Table of outward shift of the neighbours, defect formation energy and maximum shift of a host atom for point defects in crystals that contain silicon

For 12 point defects in crystals that contain silicon, the outward shift of the neighbours, defect formation energy and maximum shift of a host atom were calculated with MACE-MPA-0 using MACE, and the results are collected in the following table.

```
crystal    crystal structure                                                                        defect  mean outward shift of neighbours (Å)  defect formation energy (eV)  max. shift of a host atom (Å)
Lu2Si2O7                C2/m                                                  Si vacancy, cell of 32 atoms                                 0.104                        15.275                            0.3
Mg2SiO4               spinel                                                   O vacancy, cell of 27 atoms                                -0.090                         6.741                            0.1
SiGeO4                  Cmmm                           O vacancy (next to 2 Ge and 1 Si), cell of 23 atoms                                -0.040                         5.088                            0.2
WMoSi4                P2_1/m                                                   W vacancy, cell of 23 atoms                                -0.036                         2.914                            0.1
FeSi                   P2_13                                                  Si vacancy, cell of 31 atoms                                -0.032                         2.799                            0.1
SiGe                      Cm                                    Ge vacancy (site 6 of 6), cell of 35 atoms                                -0.234                         2.606                            0.3
CoNiSi2               Pmn2_1  Si-on-Co antisite, −1.5% biaxial strain in the (100) plane, cell of 32 atoms                                 0.049                         1.923                            0.2
Si3Ge5Sn2              I-4m2                                                  Sn vacancy, cell of 29 atoms                                -0.476                         1.267                            0.5
Si4GeC                  P3m1                                    Si vacancy (site 4 of 4), cell of 23 atoms                                -0.253                         0.797                            0.3
Co3NiSi8               Pm-3m                                           Ni-on-Si antisite, cell of 24 atoms                                 0.061                         0.607                            0.1
CoNiSi4               P4/mmm                                           Ni-on-Si antisite, cell of 24 atoms                                -0.027                         0.302                            0.1
Si4Ge3Sn                Pmm2                                           Ge-on-Sn antisite, cell of 32 atoms                                -0.138                        -0.267                            0.1
```

The defect formation energy ranges from -0.267 eV for the Ge-on-Sn antisite in Si4Ge3Sn to 15.275 eV for the Si vacancy in Lu2Si2O7. No clear connection between the outward shift of the neighbours and the defect formation energy can be seen among these crystals. Averaged over the 3 crystals that contain oxygen, the defect formation energy is 9.035 eV. For the remaining crystals the mean is 1.439 eV.